Values of maximum atomic spin moment, maximum shift of a host atom and maximum gap near the Fermi level for a set of nitrogen vacancies in crystals that contain nitrogen

Each row of the table is one of 6 nitrogen vacancies in crystals that contain nitrogen. The maximum atomic spin moment, maximum shift of a host atom and maximum gap near the Fermi level are given for each. The calculations used PBE and were run in VASP 6.6.1.

| crystal | crystal structure | defect | max. spin moment of an atom (μB) | max. shift of a host atom (Å) | max. gap near the Fermi level (eV) |
|---|---|---|---|---|---|
| Si3Ge3N8 | C2 | N vacancy (site 2 of 4), cell of 27 atoms | 0.24 | 0.23 | 0.77 |
| Si4SN4O | Cm | N vacancy (site 2 of 2), cell of 29 atoms | 0.17 | 0.27 | 1.32 |
| MgSiN2 | Pna2_1 | N vacancy (site 1 of 2), cell of 31 atoms | 0.14 | 0.15 | 1.75 |
| Cs2CdFeC6N6 | Fm-3m | N vacancy, cell of 31 atoms | 0.38 | 0.89 | 1.79 |
| AlN | rock salt | N vacancy, cell of 31 atoms | 0.03 | 0.01 | 3.15 |
| Si5GeN8 | I-4 | N vacancy (next to 1 Ge and 2 Si), cell of 27 atoms | 0.16 | 0.35 | 1.20 |

Now compare maximum shift of a host atom and maximum atomic spin moment. Crystals with a larger maximum shift of a host atom mostly have a larger maximum atomic spin moment as well. This is a tendency, not a strict rule. The trend does not hold for every pair. Compare the N vacancy in Si5GeN8 with the N vacancy in Si3Ge3N8. The maximum shift of a host atom of the N vacancy in Si5GeN8 is 0.35 Å, that of the N vacancy in Si3Ge3N8 is 0.23 Å. But the maximum atomic spin moment of the N vacancy in Si5GeN8 is smaller, at 0.16 μB against 0.24 μB.